### Results for crystals of three elements: minimum direct gaps

The table below lists the minimum direct gaps of 12 crystals of three elements, calculated with GLLB-SC in GPAW 26.7.0. The geometries had been optimized with PBE prior to the calculations reported here. The column with the mean atomic mass is derived from the formula and not from any calculation.

```
crystal	structure	mean atomic mass (u)	minimum direct gap (eV)
MgCdSe2	R3m	73.66	2.52
SnPb2O4	P4_2/mbc	85.30	3.80
SiSnC2	R3m	42.70	2.80
CsCdBr3	P6_3/mmc	97.01	5.09
Mg2PCl	P3m1	28.76	3.80
Zn3HgS4	P3m1	65.62	1.79
SrZrO3	Cm	45.37	6.84
GaInO3	P6_3/mmc	46.51	3.40
GeSnO4	P2_1/c	42.56	2.54
Si2GeN4	Pm	26.40	5.55
ZnSnO3	R-3	46.42	3.17
TiSiC2	R3m	24.99	2.48
```

Here the mean atomic mass varies without clear regard to the minimum direct gap. MgCdSe2 and TiSiC2 differ little in minimum direct gap (2.52 eV and 2.48 eV) but markedly in mean atomic mass (73.66 u and 24.99 u).